Crystals that contain silicon, calculated volume per atom and density of states near the Fermi level

For 12 crystals that contain silicon, volume per atom and density of states near the Fermi level were calculated with PBE using VASP 6.6.1. The results are listed below. Mean atomic mass is taken from the formula and is not an output of the calculations. PBE usually gives volumes slightly larger than measured, and so densities slightly too low. Calculations like these say nothing about whether every crystal here can be made, and some are known only on paper.

| crystal | volume per atom (Å³) | DOS within 0.2 eV of the Fermi level (states/eV per atom) | mean atomic mass (u) |
|---|---|---|---|
| HfSi4Ge5 (I-4m2) | 23.2 | 0.229 | 65.40 |
| SrAg2Si2 (I4/mmm) | 20.5 | 0.298 | 71.91 |
| MnSi (zinc blende) | 19.9 | 0.616 | 41.51 |
| ZrHfSiGe (Pmm2) | 18.6 | 0.416 | 92.61 |
| ZnAgSi (P-6m2) | 17.1 | 0.227 | 67.11 |
| ZrHf2TiSi4 (Pm) | 16.8 | 0.264 | 76.05 |
| ZrTa2WSi4 (Pmm2) | 16.4 | 0.413 | 93.66 |
| HfSi2 (I4/mmm) | 16.1 | 0.677 | 78.22 |
| Ni2Pd2Si3Sn (Pm) | 15.0 | 0.300 | 66.65 |
| Ta2WSi4Ge2 (C2) | 14.9 | 0.306 | 89.26 |
| TaWSi2C4 (P3m1) | 12.1 | 0.407 | 58.63 |
| ZrSi4N5 (R-3m) | 10.5 | 0.241 | 27.36 |

Of all entries, HfSi4Ge5 shows the largest volume per atom and ZrSi4N5 the smallest: 23.2 Å³ against 10.5 Å³. In this table, volume per atom and mean atomic mass show no clear relation. Mean volume per atom is 14.5 Å³ for the 3 crystals that contain tantalum and 17.5 Å³ for the rest.